All density and volume per atom values in the following table come from PBE calculations in Quantum ESPRESSO. The table covers 13 crystals that contain carbon.

| crystal | structure | density (g/cm³) | volume per atom (Å³) |
|---|---|---|---|
| Si5C3 | P-43m | 2.9 | 12.7 |
| VSiC2 | P6_3mc | 3.9 | 11.1 |
| Si3GeC4 | P-43m | 3.9 | 10.9 |
| Y2C | R-3m | 4.6 | 23.0 |
| In3B5C | Amm2 | 5.8 | 13.1 |
| HfTi3P3C | R3m | 6.0 | 14.7 |
| HfTi3CN3 | R3m | 7.6 | 10.3 |
| SiGePb2C4 | P3m1 | 7.9 | 14.9 |
| Zr4HfC2N3 | R-3m | 8.1 | 12.4 |
| TaAlC2 | R-3m | 9.1 | 10.5 |
| TaNb2CN2 | P3m1 | 10.1 | 11.1 |
| Zr2Ta3C2N3 | I4mm | 11.4 | 11.5 |
| Ta3C2 | R3m | 14.6 | 12.9 |

Of all entries, Y2C has the largest volume per atom, at 23.0 Å³, and HfTi3CN3 the smallest, at 10.3 Å³. Volume per atom does not follow density here in any way I can make out. To get the density, I divide the mean atomic mass by the volume per atom. If the mass is in u and the volume in Å³, a factor of 1.6605 converts the result to g/cm³. Keep in mind that these calculations say nothing about whether each crystal can actually be made. Some are known only on paper.